This table contains 9 point defects in crystals that contain molybdenum. For each, the density of states near the Fermi level, distance to the site's neighbours and change in volume per atom were calculated with PBEsol in VASP 6.6.1.

```
crystal     crystal structure                                             defect  DOS within 0.4 eV of the Fermi level (states/eV per atom)  mean distance to neighbours (Å)  change in volume (%)
TiMoN2                    P-6                                           16.7% Hf                                                        0.2                             2.15                 2.009
TaWMo2P4                 Amm2                                            8.33% S                                                        0.4                             2.45                −0.054
TiAl4Mo                  C2/m                          W-doped, cell of 24 atoms                                                        0.5                             2.80                −0.026
TaMoC2                  P-6m2                                             25% Nb                                                        0.5                             2.26                −0.053
MoSiC2                 P6_3mc                                              25% P                                                        0.5                             2.21                11.283
TiMoSi2                Pmn2_1                                             25% Zr                                                        0.6                             2.69                 2.701
MoSi                    P2_13                                           12.5% Bi                                                        0.6                             2.90                 5.320
Ti3MoSi3Ge               Pmm2  16.7% Ga, −2.4% biaxial strain in the (001) plane                                                        0.6                             2.75                 1.002
TaCo6Mo                P4/mmm                          W-doped, cell of 32 atoms                                                        0.9                             2.51                −0.401
```

The change in volume per atom ranges from −0.401 % for W-doped TaCo6Mo to 11.283 % for MoSiC2 with 25% P. In this set, the change in volume per atom does not follow the density of states near the Fermi level in any clear way. Averaged over the 4 crystals that contain silicon, the change in volume per atom is 5.077 %. For the remaining crystals it is 0.295 %.